For 13 films that contain gold, surface energy and work function were calculated with PBEsol using GPAW 26.7.0. The results are listed below.

\begin{tabular}{lrrrr}
\hline
crystal & crystal structure & film & surface energy (J/m²) & work function (eV) \\
\hline
InAu(110) & P4/mmm & 10.4 Å & 0.46 & 4.34 \\
CdAuSn8(010) & C222 & 5.9 Å & 0.47 & 3.88 \\
Sr2AuC(001) & Cmcm & 12.5 Å & 0.57 & 2.94 \\
CdAuSn2(10-10) & P-3m1 & 15.6 Å & 0.60 & 4.20 \\
BeAuSb(100) & P6\_3mc & 8.7 Å & 0.77 & 4.65 \\
CdAu(11-20) & WC type & 6.1 Å & 0.79 & 4.21 \\
Ga4In2Au3(10-10) & P-3m1 & 7.7 Å & 0.91 & 4.25 \\
CeAuSb2(100) & P4/nmm & 4.4 Å & 0.95 & 4.09 \\
InAu3(100) & I4/mmm & 6.2 Å & 1.03 & 4.73 \\
AgAu2(11-20) & P-3m1 & 7.2 Å & 1.20 & 4.83 \\
AgAu6(001) & C2/m & 12.7 Å & 1.23 & 5.04 \\
In2Ni3Au(100) & I4mm & 3.9 Å & 1.31 & 4.59 \\
Au3Pd2(100) & C2/m & 12.1 Å & 1.56 & 5.14 \\
\hline
\end{tabular}

Surface energy generally follows work function: crystals whose work function is larger mostly have a higher surface energy. An exception: InAu(110) has a work function of 4.34 eV against 4.09 eV for CeAuSb2(100), so the larger value, but a surface energy of 0.46 J/m² against 0.95 J/m², which is lower. For BeAuSb(100) and In2Ni3Au(100), work function is nearly equal at 4.65 eV and 4.59 eV, while surface energy differs clearly, 0.77 J/m² against 1.31 J/m².